# Summary of computed band gap and lattice parameter a for crystals of space group I4/mmm that contain fluorine

The following table contains the calculated band gap and lattice parameter a for 6 crystals of space group I4/mmm that contain fluorine. All values were obtained with rev-vdW-DF2 in VASP.

```
crystal  band gap (eV)  a (Å)
LiF              6.939   2.75
CuF              0.000   3.04
AgF              0.000   3.37
AuF              0.000   3.46
SnF4             3.064   4.12
PbF4             1.822   4.34
```

Within this table, the band gap could not be predicted from the lattice parameter a. Replacing one element by the next one down its group increased the lattice parameter a at every step: CuF 3.04 Å, AgF 3.37 Å, AuF 3.46 Å. Among these crystals, the lattice parameter a reached its maximum of 4.34 Å for PbF4 and its minimum of 2.75 Å for LiF.